Computed transverse speed of sound, band gap and elastic constant C44, crystals that contain calcium

This data set lists the transverse speed of sound, band gap and elastic constant C44 of 6 crystals that contain calcium. All values were calculated with r2SCAN in the unnamed plane-wave code.

\begin{tabular}{lrrrr}
\hline
crystal & structure & transverse speed of sound (km/s) & band gap (eV) & C44 (GPa) \\
\hline
CaMgTi2P4 & P4/mmm & 4.16 & 0.0 & 47.44 \\
Ca2LiReO6 & Fm-3m & 3.39 & 2.0 & 70.71 \\
CaAl2 & cubic Laves & 4.37 & 0.0 & 47.14 \\
SrCa2F6 & P-3m1 & 3.29 & 7.7 & 46.72 \\
BaCaHf2O6 & P4/mmm & 3.60 & 4.2 & 71.21 \\
CaB6 & Pm-3m & 6.12 & 0.0 & 45.97 \\
\hline
\end{tabular}

There is a broad tendency for a higher transverse speed of sound to go with a smaller band gap. One counter-example is BaCaHf2O6, whose transverse speed of sound of 3.60 km/s is higher than the 3.39 km/s of Ca2LiReO6. Even so, its band gap is larger, at 4.2 eV compared with 2.0 eV.